Band gap and mean nearest-neighbour distance in a set of crystals of four elements

For 12 crystals of four elements, the band gap and mean nearest-neighbour distance given below were calculated with HSE06 using the unnamed plane-wave code.

```
crystal      structure  band gap (eV)  mean nearest-neighbour distance (Å)
SrCoGe2O6         C2/c           3.54                                 1.85
Ba2Al3GaO8          P3           5.41                                 1.91
TiTaNb2C4         P3m1           0.00                                 2.10
MgCdPb2P4          I-4           0.66                                 2.57
HfTaNbC3          Imm2           0.00                                 2.24
TiPtSiGe        Pmn2_1           0.00                                 2.52
AlIn5Sb3As3       P3m1           0.00                                 2.67
LuScNb2O8        I-4m2           5.30                                 1.89
Al2GaAg3S6        P31m           2.45                                 2.42
ZrTiNi2Ge2       P-4m2           0.81                                 2.47
AgAuPdSn2         P3m1           0.00                                 2.75
In2Au2PdSb         R3m           0.00                                 2.73
```

Comparing any two crystals, the one with the larger band gap usually has the smaller mean nearest-neighbour distance. MgCdPb2P4 and TiTaNb2C4 go against this tendency: MgCdPb2P4 has the larger band gap (0.66 eV against 0.00 eV), yet its mean nearest-neighbour distance, 2.57 Å, is larger than that of TiTaNb2C4, 2.10 Å.